Using VASP and PBE, the maximum shift of a host atom and maximum gap near the Fermi level were calculated for 9 point defects in crystals that contain scandium, as listed in the table below.

```
crystal,crystal structure,defect,max. shift of a host atom (Å),max. gap near the Fermi level (eV)
ScInCu2O4,P2/m,"In-on-Sc antisite, cell of 32 atoms",0.062,1.075
Sc5InN6,P2/m,"N vacancy (site 4 of 4), cell of 23 atoms",0.078,0.292
Sc4AlN5,C2/m,"Al-on-Sc antisite (site 1 of 2), cell of 30 atoms",0.117,0.417
ScGaN2,R-3m,"Ga vacancy, +1% biaxial strain in the (0001) plane, cell of 27 atoms",0.163,1.712
Sc2AlInN4,Pmmm,"In vacancy, cell of 31 atoms",0.178,0.812
ScTaSi2O8,I-4m2,"O vacancy (site 1 of 2), cell of 35 atoms",0.224,1.935
Sc2Si2O7,C2/m,"Si-on-Sc antisite, cell of 33 atoms",0.725,4.288
Sc4Se3S3,–,"Sc vacancy (site 1 of 2), sheet, cell of 19 atoms",0.800,1.262
ScAl2GaO6,R3,"Al interstitial, cell of 41 atoms",0.834,2.672
```

The largest maximum gap near the Fermi level belongs to the Si-on-Sc antisite in Sc2Si2O7, and the smallest to the N vacancy in Sc5InN6. In general, where the maximum shift of a host atom is larger, the maximum gap near the Fermi level is larger too, with some exceptions. It does not hold for the Al-on-Sc antisite in Sc4AlN5 and the In-on-Sc antisite in ScInCu2O4. Here the crystal with the larger maximum shift of a host atom, the Al-on-Sc antisite in Sc4AlN5 (0.117 Å against 0.062 Å), is also the one whose maximum gap near the Fermi level is smaller (0.417 eV against 1.075 eV).